For 16 crystals that contain oxygen, band gaps were calculated with RPBE, using GPAW. The results are collected below. The crystal structures had been relaxed with PBEsol before these calculations. Mean atomic masses are taken from the formulas, not from the calculations.

| crystal | mean atomic mass (u) | band gap (eV) |
|---|---|---|
| InAgO (C2/c) | 80 | 0.0 |
| Cs3Rb5O4 (Cm) | 74 | 0.7 |
| WSn3O8 (Immm) | 56 | 0.0 |
| ZrHfO4 (P2_1) | 56 | 3.8 |
| LaYTaNbO8 (C2) | 52 | 3.7 |
| SnO2 (P4_2/nmc) | 50 | 1.1 |
| TiSn3O6 (P4/mmm) | 50 | 1.3 |
| LiTaO3 (C2/m) | 47 | 4.3 |
| CuSnO3 (R3c) | 46 | 0.0 |
| TaAlO4 (P-4m2) | 45 | 3.1 |
| HfSiGeSnO8 (I-4) | 44 | 2.9 |
| ZrTiMn2O6 (R3) | 34 | 0.4 |
| Mg2ZrTiO6 (R3) | 28 | 3.9 |
| TiO2 (P4_2/mnm) | 27 | 1.9 |
| TiSiO4 (P2_1) | 23 | 4.0 |
| Al2CO (R3m) | 20 | 0.0 |

Band gap and mean atomic mass do not appear to be linked in any clear way here. The 3 crystals that contain tantalum have a mean band gap of 3.7 eV, the others one of 1.5 eV.